Computed maximum zone-centre phonon frequency without LO shift, density and formation energy: crystals that contain iodine

Below are maximum zone-centre phonon frequency without LO shift, density and formation energy of 15 crystals that contain iodine, all computed with PET-OMat-S using UPET.

| crystal | max. phonon at Γ, no LO shift (cm⁻¹) | density (g/cm³) | formation energy (eV/atom) |
|---|---|---|---|
| FeBiI (Pmn2_1) | 205.32 | 8.83 | 0.16 |
| Fe2PI (P-6m2) | 317.96 | 6.53 | 0.06 |
| MgZnIN (R3m) | 322.50 | 5.47 | -0.30 |
| GePbI4 (C2/m) | 89.85 | 5.53 | -0.43 |
| NaInPI (R3m) | 261.76 | 4.30 | -0.55 |
| TlGeI3 (P2_1/m) | 138.40 | 5.17 | -0.57 |
| Li2GaInI6 (Fm-3m) | 124.75 | 3.79 | -0.60 |
| LiAuI2 (R3m) | 253.98 | 5.59 | -0.69 |
| BaPI (Cc) | 173.30 | 4.39 | -0.77 |
| KGeI3 (R3m) | 150.39 | 3.54 | -0.88 |
| RbGeI3 (P2_1/m) | 173.36 | 3.88 | -0.92 |
| CsGeI2Cl (Pmmm) | 130.65 | 4.19 | -1.09 |
| Cs4NbBiI12 (R-3m) | 185.59 | 4.32 | -1.10 |
| Rb2Ge2I3Cl3 (Pmmm) | 145.06 | 3.67 | -1.15 |
| K4SrSe2I2 (P4/mmm) | 200.34 | 2.53 | -1.32 |

With 8.83 g/cm³, FeBiI tops the table in density. At the bottom is K4SrSe2I2, with 2.53 g/cm³. A higher formation energy mostly goes with a higher density. Compared with Cs4NbBiI12, Li2GaInI6 has a higher formation energy (-0.60 eV/atom, -1.10 eV/atom) and still a lower density (3.79 g/cm³, 4.32 g/cm³).